For 10 carbon-doped crystals, the maximum atomic spin moment and gap between filled and empty levels were calculated with HSE06@PBE in GPAW 26.7.0, and the results are collected below. Before these calculations, the structures were relaxed with PBE, which is not the method used for the values themselves.

| crystal | crystal structure | defect | max. spin moment of an atom (μB) | gap between filled and empty levels (eV) |
|---|---|---|---|---|
| YAl3N4 | P3m1 | C-doped, cell of 32 atoms | 0.17 | 1.19 |
| Si3N4 | I-43d | C-doped, cell of 28 atoms | 0.22 | 2.27 |
| SiGe3N4O2 | P1 | C-doped, cell of 30 atoms | 0.26 | 2.71 |
| Ga5InN6 | Cm | C-doped, cell of 36 atoms | 0.16 | 0.70 |
| Ge2SiN4 | I-42d | C-doped, cell of 28 atoms | 0.23 | 2.26 |
| Si2GeN4 | I-42d | C-doped, cell of 28 atoms | 0.23 | 2.26 |
| HfSi2N4 | Cc | C-doped, cell of 28 atoms | 0.19 | 1.61 |
| Si5Ge7N16 | P1 | C-doped, cell of 28 atoms | 0.24 | 2.32 |
| Sr2NCl | R-3m | C-doped, cell of 28 atoms | 0.20 | 1.38 |
| Si3Ge3N8 | P-6 | C-doped, cell of 42 atoms | 0.24 | 2.14 |

The largest maximum atomic spin moment belongs to C-doped SiGe3N4O2 (0.26 μB) and the smallest to C-doped Ga5InN6 (0.16 μB). On the whole, the maximum atomic spin moment is larger where the gap between filled and empty levels is larger, although the rule is not strict. C-doped Si3N4 and C-doped Si3Ge3N8 provide a counterexample. The gap between filled and empty levels of C-doped Si3N4 is larger (2.27 eV against 2.14 eV), but the maximum atomic spin moment of C-doped Si3N4 is smaller (0.22 μB against 0.24 μB). If we separate the 7 crystals that contain silicon from the rest, their mean maximum atomic spin moment is 0.23 μB, compared with 0.18 μB for the rest.